### Results for point defects in crystals that contain selenium, distance to the site's neighbours and substitution energy

This log entry collects the distance to the site's neighbours and substitution energy of 8 point defects in crystals that contain selenium, calculated at the LDA level in SIESTA 5.4.2.

| crystal | crystal structure | defect | mean distance to neighbours (Å) | substitution energy (eV) |
|---|---|---|---|---|
| Mg4TeSe3 | P-43m | Sb-doped, cell of 32 atoms | 2.768 | 3.3 |
| W2Te3Se | P3m1 | Sb-doped, cell of 24 atoms | 2.759 | 1.1 |
| Mg3SeS2 | P3m1 | Te-doped, cell of 24 atoms | 2.700 | 1.6 |
| GeSe2 | – | Zr-doped, sheet, cell of 36 atoms | 2.674 | -3.2 |
| W2TeSe2S | P3m1 | Br-doped, cell of 24 atoms | 2.632 | 0.8 |
| Cd2SeS | P3m1 | Hg-doped, −2.4% biaxial strain in the (0001) plane, cell of 36 atoms | 2.578 | 0.5 |
| NbWSe4 | P-6m2 | V-doped, cell of 24 atoms | 2.499 | -0.5 |
| ZnCd3Se4 | P-43m | Li-doped, cell of 32 atoms | 2.462 | -0.2 |

- Range of distance to the site's neighbours: from 2.462 Å for Li-doped ZnCd3Se4 up to 2.768 Å for Sb-doped Mg4TeSe3.
- Crystals with a higher substitution energy tend to have a larger distance to the site's neighbours as well, though not in every case.
- Not every pair follows the tendency. The substitution energy of Hg-doped Cd2SeS is higher than that of Zr-doped GeSe2 (0.5 eV versus -3.2 eV), while its distance to the site's neighbours of 2.578 Å is smaller than the 2.674 Å of Zr-doped GeSe2.
- Averaged over the 3 crystals that contain tellurium, the distance to the site's neighbours is 2.720 Å. The remaining crystals average 2.583 Å.

The defects are neutral, and their energies are for atoms exchanged with the pure elements.